For 7 single layers, the effective electron mass and minimum direct gap were calculated with LDA (VWN), using FLEUR, and are given in the following table. All calculations use structures relaxed beforehand with PBE.

```
crystal,electron mass (mₑ),minimum direct gap (eV)
CuCl,0.5,1.4
InGe2SbS5,0.2,0.9
Sb2Te2Se,0.1,0.8
GePb3TeSe2S,0.1,1.0
Bi2Te2Se,0.1,1.1
CuI,0.3,2.0
CuBr,0.4,1.5
```

Averaged over the 3 crystals that contain copper, the effective electron mass is 0.4 mₑ, compared with 0.1 mₑ for the others. The minimum direct gap and the effective electron mass tend to rise together across the table. An exception is Bi2Te2Se compared with InGe2SbS5. Although Bi2Te2Se has the larger minimum direct gap, 1.1 eV against 0.9 eV, its effective electron mass of 0.1 mₑ is smaller than the 0.2 mₑ of InGe2SbS5.